## Density of states near the Fermi level and volume per atom of crystals that contain tellurium

I calculated the density of states near the Fermi level and volume per atom of 16 crystals that contain tellurium with PBE+D3(BJ) in VASP 6.6.1, and the results are in the table below. Unlike the other columns, the mean atomic mass was not calculated but taken from the formula.

```
crystal      structure  mean atomic mass (u)  DOS within 0.2 eV of the Fermi level (states/eV per atom)  volume per atom (Å³)
Pt3Te4            R-3m                156.52                                                      0.328                 22.99
LuTe       zinc blende                151.28                                                      0.615                 36.66
TaSnTe4           P3m1                135.01                                                      0.781                 28.66
LaLuTe6           Amm2                134.94                                                      0.245                 29.69
CdTe         NiAs type                120.00                                                      0.205                 27.68
PtIrTe2S2           Cm                117.77                                                      0.283                 19.99
ZrWTe2Se2         P3m1                114.70                                                      0.455                 23.52
Ta2TeSe2S         P3m1                113.25                                                      0.800                 21.48
VInTe3            P3m1                109.71                                                      0.638                 29.56
GaSbTeSe2         C2/m                 95.41                                                      0.309                 25.50
As2Te           P4/nmm                 92.48                                                      0.299                 24.44
FeTe            P4/nmm                 91.72                                                      0.639                 20.38
Cu4Te3Se          P4mm                 89.49                                                      0.545                 20.36
GeSnTe2S2           Pm                 85.11                                                      0.365                 25.22
Al2Te2Se          R-3m                 77.63                                                      0.284                 24.62
MoSnTeS3          P3m1                 73.07                                                      0.424                 21.29
```

Knowing the density of states near the Fermi level of one of these crystals doesn't tell you much about its volume per atom. Ta2TeSe2S has the highest density of states near the Fermi level in the table, 0.800 states/eV per atom, and CdTe the lowest, 0.205 states/eV per atom.